We calculated the density, effective electron mass and volume per atom of 12 crystals that contain aluminium with r2SCAN, using VASP. The results are shown in the table below.

| crystal | structure | density (g/cm³) | electron mass (mₑ) | volume per atom (Å³) |
|---|---|---|---|---|
| Mg2Sc3AlO8 | R-3m | 3.53 | 1.05 | 11.36 |
| AlGaCu2O4 | Imm2 | 5.72 | 0.57 | 10.44 |
| NaAlSiO4 | P6_3 | 2.44 | 0.51 | 13.84 |
| AlB3N4 | P-43m | 3.43 | 0.40 | 6.99 |
| InAlN2 | Pca2_1 | 5.56 | 0.21 | 12.67 |
| InAlN2 | Cm | 5.49 | 0.20 | 12.84 |
| Al2Ga5InSb2P6 | Fmm2 | 4.29 | 0.16 | 22.89 |
| AlAgTe2 | P-4m2 | 5.28 | 0.14 | 30.66 |
| AlIn5P6 | Cm | 4.40 | 0.10 | 24.76 |
| AlInAs2 | Cm | 4.75 | 0.09 | 25.49 |
| AlGa3InAs4P | Cm | 4.86 | 0.07 | 23.29 |
| AlGa2In2As4P | Cm | 4.95 | 0.07 | 24.36 |

The volume per atom spans a range from 6.99 Å³ for AlB3N4 up to 30.66 Å³ for AlAgTe2. These are the smallest and largest values in the table. In this table, a larger effective electron mass mostly comes with a smaller volume per atom. We should read this as a tendency, since not every pair of crystals follows it. One exception is given by AlAgTe2 and AlGa3InAs4P, with values of effective electron mass of 0.14 mₑ and 0.07 mₑ and values of volume per atom of 30.66 Å³ and 23.29 Å³. Here the crystal with the larger effective electron mass, AlAgTe2, has the larger volume per atom. If we pick out the 3 crystals that contain nitrogen, their mean volume per atom comes to 10.83 Å³. The others have a mean volume per atom of 20.79 Å³.